Computed mean nearest-neighbour distance, density and minimum direct gap for crystals that contain silicon

We ran rVV10 in Quantum ESPRESSO 7.5 on 6 crystals that contain silicon. What came out is the mean nearest-neighbour distance, density and minimum direct gap you see in the table. The mean atomic mass isn't a calculated result. It follows straight from the formula.

\begin{tabular}{lrrrr}
\hline
crystal & mean nearest-neighbour distance (Å) & density (g/cm³) & mean atomic mass (u) & minimum direct gap (eV) \\
\hline
LiAlSi (half-Heusler) & 2.5813 & 1.94 & 20.7 & 1.80 \\
TiSi2O6 (C222) & 1.6528 & 2.31 & 22.2 & 4.15 \\
SiC (wurtzite) & 1.9052 & 3.11 & 20.0 & 4.05 \\
SiGe (zinc blende) & 2.4287 & 3.79 & 50.4 & 1.24 \\
SiC (zinc blende) & 1.9060 & 3.12 & 20.0 & 4.68 \\
LiInSi (half-Heusler) & 2.7314 & 3.97 & 49.9 & 0.27 \\
\hline
\end{tabular}

Put the mean nearest-neighbour distance next to the minimum direct gap. Mostly, when one goes up, the other goes down. The trend isn't perfect. Compare LiAlSi with SiGe. Mean nearest-neighbour distance: 2.5813 Å and 2.4287 Å. Minimum direct gap: 1.80 eV and 1.24 eV. So LiAlSi has the larger mean nearest-neighbour distance, but its minimum direct gap is larger. Which crystal has the largest minimum direct gap? That's SiC (zinc blende), at 4.68 eV. The smallest belongs to LiInSi, at 0.27 eV.